Point defects in crystals that contain selenium: defect formation energy and gap between filled and empty levels

Calculated defect formation energy and gap between filled and empty levels are given for 15 point defects in crystals that contain selenium, using r2SCAN as implemented in VASP.

| crystal | crystal structure | defect | defect formation energy (eV) | gap between filled and empty levels (eV) |
|---|---|---|---|---|
| MgZn3Se2S2 | P3m1 | S vacancy (next to 3 Mg and 1 Zn), cell of 31 atoms | 4.371 | 1.92 |
| Zn2SeS | R3m | Se vacancy (site 1 of 2), cell of 31 atoms | 3.820 | 1.86 |
| Cd6Te2Se3S | P3m1 | Se-on-Cd antisite (site 1 of 6), cell of 36 atoms | 3.702 | 0.46 |
| AlGaAg2Se4 | I-4 | Ag-on-Al antisite, cell of 32 atoms | 3.483 | 0.00 |
| ZrSeO | P4/nmm | Se vacancy, cell of 23 atoms | 2.885 | 0.26 |
| Pb5Se2S3 | R-3m | Pb vacancy (site 2 of 3), cell of 29 atoms | 2.503 | 0.00 |
| MgPbTeSe | R3m | Te-on-Pb antisite, cell of 28 atoms | 2.140 | 0.70 |
| NaAgSe | P4/nmm | Ag-on-Na antisite, cell of 24 atoms | 1.728 | 0.39 |
| Mg3Pb4Se4S3 | R3m | Pb-on-Mg antisite (site 3 of 3), cell of 42 atoms | 1.694 | 0.70 |
| In2CuAgTe2Se2 | C2 | In-on-Te antisite, cell of 32 atoms | 1.633 | 0.00 |
| BeCd3Se2S2 | Cmm2 | Cd-on-Be antisite, cell of 32 atoms | 0.490 | 1.69 |
| Na3CaYSe4 | P-43m | Ca-on-Na antisite, cell of 36 atoms | 0.330 | 0.00 |
| Zn2Cd2SeS3 | P3m1 | Cd-on-Zn antisite (next to 4 S), cell of 32 atoms | 0.210 | 1.70 |
| Cd3SeS2 | Imm2 | S-on-Se antisite, cell of 30 atoms | −0.090 | 1.33 |
| Sr4Se3S | Pm-3m | S-on-Se antisite, cell of 32 atoms | −0.169 | 2.73 |

With 4.371 eV, the defect formation energy of the S vacancy in MgZn3Se2S2 is the highest in the set. At the other end, the S-on-Se antisite in Sr4Se3S has −0.169 eV. Across these crystals, defect formation energy does not follow gap between filled and empty levels in any evident way. The defects considered are neutral. Their energies are given for atoms exchanged with the pure elements.